The band gaps in this table rest on calculations with r2SCAN+D3(BJ) in GPAW and cover 15 crystals that contain fluorine. A separate method, PBEsol, supplies the relaxed crystal structures used here. The mean atomic mass does not come from the calculations. It follows from the formula.

```
crystal,structure,band gap (eV),mean atomic mass (u)
NaBF4,Cmcm,8.96,18.30
SrF2,fluorite,7.69,41.87
BaLiF3,cubic perovskite,7.36,40.25
MgF2,fluorite,7.28,20.77
K2GeF6,P-3m1,6.97,29.42
KF,rock salt,6.94,29.05
RbF,rock salt,6.43,52.23
K4Br3F,Pm-3m,5.06,51.89
Rb4IF3,Pm-3m,4.88,65.72
SrCdF4,R-3m,4.88,46.00
LiPbF3,cubic perovskite,4.39,54.23
K2CdCl2F2,I4/mmm,4.23,42.79
Na5Br4F,I4/mmm,4.10,45.36
Cs2HF,R-3m,3.77,71.46
Cu5Br4F,I4/mmm,0.00,65.63
```

At 8.96 eV, the band gap of NaBF4 is the largest in the table. The smallest band gap belongs to Cu5Br4F, with 0.00 eV. As a rule, the mean atomic mass is lower where the band gap is larger, with some exceptions. Compared with K2CdCl2F2, RbF has a larger band gap (6.43 eV against 4.23 eV) and still a mean atomic mass that is higher (52.23 u against 42.79 u). A mean band gap of 3.05 eV holds for the 3 crystals that contain bromine, against 6.15 eV for the rest.